## Crystals that contain magnesium and their calculated band gap, density and bulk modulus

The entries in the table are the band gap, density and bulk modulus of 6 crystals that contain magnesium, computed with LDA in Quantum ESPRESSO. No calculation enters the mean atomic mass. It follows from the formula of each crystal.

| crystal | mean atomic mass (u) | band gap (eV) | density (g/cm³) | bulk modulus (GPa) |
|---|---|---|---|---|
| MgBe2N2 (P-3m1) | 14.07 | 4.16 | 3.181 | 205 |
| MgZn2Se3 (P3m1) | 65.33 | 1.46 | 4.777 | 64 |
| Mg3Sb (Cu3Au type) | 48.67 | 0.00 | 3.758 | 47 |
| Mg2AgSb (Heusler) | 69.56 | 0.00 | 5.750 | 63 |
| K2Mg2SbP (Imma) | 46.59 | 1.54 | 2.894 | 30 |
| Mg2Sn (antifluorite) | 55.77 | 0.00 | 3.762 | 48 |

If the crystals are compared in pairs, the one with the larger band gap mostly has the lower mean atomic mass. The trend does not hold for MgZn2Se3 and Mg3Sb. With 1.46 eV, MgZn2Se3 has the larger band gap (against 0.00 eV for Mg3Sb), but its mean atomic mass is higher: 65.33 u against 48.67 u. Averaged over the 3 crystals that contain antimony, the band gap is 0.51 eV. For the remaining crystals the mean is 1.87 eV.